This table contains calculated defect formation energy, maximum atomic spin moment, outward shift of the neighbours and maximum shift of a host atom for 10 point defects in crystals that contain platinum. Method: PBEsol. Program: unnamed code.

| crystal | crystal structure | defect | defect formation energy (eV) | max. spin moment of an atom (μB) | mean outward shift of neighbours (Å) | max. shift of a host atom (Å) |
|---|---|---|---|---|---|---|
| MnGaPt | P6_3/mmc | Mn-on-Ga antisite, cell of 36 atoms | 1.658 | 3.37 | 0.01 | 0.02 |
| FeNi4Pd2Pt | P4mm | Fe-on-Ni antisite (next to 4 Ni, 4 Pd and 4 Pt), cell of 32 atoms | −0.265 | 2.98 | 0.00 | 0.01 |
| FeNi2Pt | Cmmm | Pt vacancy, cell of 31 atoms | 2.186 | 2.97 | −0.06 | 0.10 |
| FeCo2Pt | Pmmm | Co-on-Pt antisite, cell of 32 atoms | 0.398 | 2.71 | −0.05 | 0.06 |
| Fe12PdPt3 | I4/mmm | Pt vacancy (site 1 of 2), cell of 31 atoms | 2.936 | 2.68 | −0.07 | 0.08 |
| CoPt3Si2Ge2 | Pm | Co-on-Si antisite (6-fold site), cell of 32 atoms | 2.616 | 1.93 | 0.07 | 0.21 |
| Al5Co4Pt | P4/mmm | Co-on-Al antisite (site 3 of 3), cell of 40 atoms | 1.966 | 1.66 | −0.02 | 0.03 |
| NbCo4Pt | F-43m | Pt-on-Co antisite, cell of 24 atoms | 0.139 | 1.14 | 0.07 | 0.11 |
| Ni2Pt | Immm | Pt-on-Ni antisite, cell of 27 atoms | 0.101 | 0.78 | 0.03 | 0.08 |
| CdPtF6 | R-3 | F vacancy, cell of 31 atoms | 3.487 | 0.42 | −0.13 | 0.32 |

The F vacancy in CdPtF6 has the smallest maximum atomic spin moment in the table, at 0.42 μB. The largest maximum atomic spin moment, 3.37 μB, is found for the Mn-on-Ga antisite in MnGaPt. Crystals with a larger maximum shift of a host atom tend to have a smaller maximum atomic spin moment. The tendency does not hold in every case. Compare the Pt vacancy in FeNi2Pt and the Co-on-Al antisite in Al5Co4Pt: the former has the larger maximum shift of a host atom (0.10 Å against 0.03 Å), but its maximum atomic spin moment is larger (2.97 μB against 1.66 μB).

The energies listed are for neutral defects, with the pure elements as the reservoir for exchanged atoms.